Listed below are 6 crystals of space group P-3m1 with their volume per atom, maximum zone-centre phonon frequency without LO shift and lattice parameter c, calculated in VASP at the MS2 level.

```json
[
  {"crystal": "Li2HfN2", "volume per atom (Å³)": 9.718, "max. phonon at Γ, no LO shift (cm⁻¹)": 658, "c (Å)": 5.4042},
  {"crystal": "Li2ZrN2", "volume per atom (Å³)": 10.015, "max. phonon at Γ, no LO shift (cm⁻¹)": 636, "c (Å)": 5.4138},
  {"crystal": "La2O3", "volume per atom (Å³)": 16.181, "max. phonon at Γ, no LO shift (cm⁻¹)": 440, "c (Å)": 6.0832},
  {"crystal": "Rb2PtC2", "volume per atom (Å³)": 26.438, "max. phonon at Γ, no LO shift (cm⁻¹)": 1829, "c (Å)": 5.1998},
  {"crystal": "Cs2PtC2", "volume per atom (Å³)": 29.148, "max. phonon at Γ, no LO shift (cm⁻¹)": 1834, "c (Å)": 5.2097},
  {"crystal": "KTlBr2", "volume per atom (Å³)": 36.660, "max. phonon at Γ, no LO shift (cm⁻¹)": 129, "c (Å)": 8.0480}
]
```

Of all entries, Cs2PtC2 has the highest maximum zone-centre phonon frequency without LO shift (1834 cm⁻¹) and KTlBr2 the lowest maximum zone-centre phonon frequency without LO shift (129 cm⁻¹). As a tendency, the crystals with the higher maximum zone-centre phonon frequencies without LO shift have the smaller lattice parameters c. Cs2PtC2 and Rb2PtC2 depart from this tendency. The maximum zone-centre phonon frequency without LO shift of Cs2PtC2 is higher (1834 cm⁻¹ against 1829 cm⁻¹), but its lattice parameter c is larger (5.2097 Å against 5.1998 Å).